We consider 9 films with (110) faces. Their work function, maximum atomic spin moment and density of states near the Fermi level were computed in VASP at the PBE+rVV10L level and are listed below. The crystal structures had been relaxed beforehand with PBE.

```
crystal       crystal structure                    film  work function (eV)  max. spin moment of an atom (μB)  DOS within 0.2 eV of the Fermi level (states/eV per atom)
Fe2RuOs(110)                  –  8 Å, Os at the surface                 4.9                              2.72                                                        1.3
Fe2RhRu(110)                  –  8 Å, Rh at the surface                 4.9                              3.08                                                        1.5
NiMoSi(110)        half-Heusler                   9.9 Å                 4.8                              0.95                                                        1.1
Co(110)                       –  8 Å, Co at the surface                 4.5                              1.83                                                        1.1
AlFe(110)             CsCl type                  10.2 Å                 4.6                              1.99                                                        1.0
Fe2NiRu(110)                  –  8 Å, Ni at the surface                 4.7                              3.11                                                        1.2
Co2Ir(110)                    –  8 Å, Ir at the surface                 5.2                              1.73                                                        1.4
MnGa(110)                P4/mmm                   9.6 Å                 4.6                              3.24                                                        0.7
FeRu(110)                     –  8 Å, Ru at the surface                 4.9                              2.85                                                        1.5
```

On the whole, the density of states near the Fermi level is higher where the work function is larger. This is a tendency, not a law. AlFe(110) is an exception. Its work function is larger than that of Co(110) (4.6 eV against 4.5 eV). Yet its density of states near the Fermi level, 1.0 states/eV per atom, is lower than that of Co(110), 1.1 states/eV per atom.